We calculated the net spin moments per atom of 11 crystals of space group Pmmm with PBE, using GPAW 26.7.0, and collect the values below. The crystal structures had been relaxed with PBEsol before these calculations. The mean atomic mass column is computed from the chemical formula alone.

```
crystal     net moment per atom (μB)  mean atomic mass (u)
MnZnTe2                         0.00                    94
MnFeAu2                         0.00                   126
Co2Ni4PdPt                      0.89                    82
FePd2Pt                         0.99                   116
Mn2Zn4FePt                      1.04                    78
MnCoNiPt                        1.10                    92
Co2PdPt                         1.10                   105
Co2NiPt                         1.13                    93
Fe2Ni3Pt3                       1.17                   109
Fe3CoNi8                        1.24                    58
Mn2FePt3                        1.86                   125
```

In these data, the mean atomic mass does not follow the net spin moment per atom in any clear way. Crystals that contain platinum (8 in the table) reach a mean net spin moment per atom of 1.16 μB, compared with 0.41 μB for the rest. Whether each of these crystals can actually be made is not settled by such calculations, and some are known only on paper.